Volume per atom and density across crystals with the cubic perovskite structure

What follows is a table of 8 crystals with the cubic perovskite structure. The volume per atom and density in it were calculated at the PET-OMat-S+D3(BJ) level with UPET 0.3.1. Keep in mind that the mean atomic mass comes from the formula, not from the calculations.

| crystal | volume per atom (Å³) | mean atomic mass (u) | density (g/cm³) |
|---|---|---|---|
| KMgF3 | 12.95 | 24.08 | 3.09 |
| KNiF3 | 13.17 | 30.96 | 3.90 |
| KNbO3 | 13.12 | 36.00 | 4.56 |
| CsCaCl3 | 31.44 | 55.87 | 2.95 |
| CsCaBr3 | 36.80 | 82.54 | 3.72 |
| CsCdBr3 | 34.08 | 97.01 | 4.73 |
| KSnI3 | 46.74 | 107.70 | 3.83 |
| CsHgBr3 | 35.18 | 114.64 | 5.41 |

Looking down the columns, crystals with a larger volume per atom usually also show a higher mean atomic mass. Compare KNiF3 with KNbO3. Although KNiF3 has the larger volume per atom, 13.17 Å³ against 13.12 Å³, its mean atomic mass of 30.96 u is lower than that of KNbO3, 36.00 u.

Splitting the table helps here: 4 crystals contain potassium, with a mean volume per atom of 21.50 Å³, while the others average 34.38 Å³. The volume per atom ranges from 12.95 Å³ for KMgF3 up to 46.74 Å³ for KSnI3.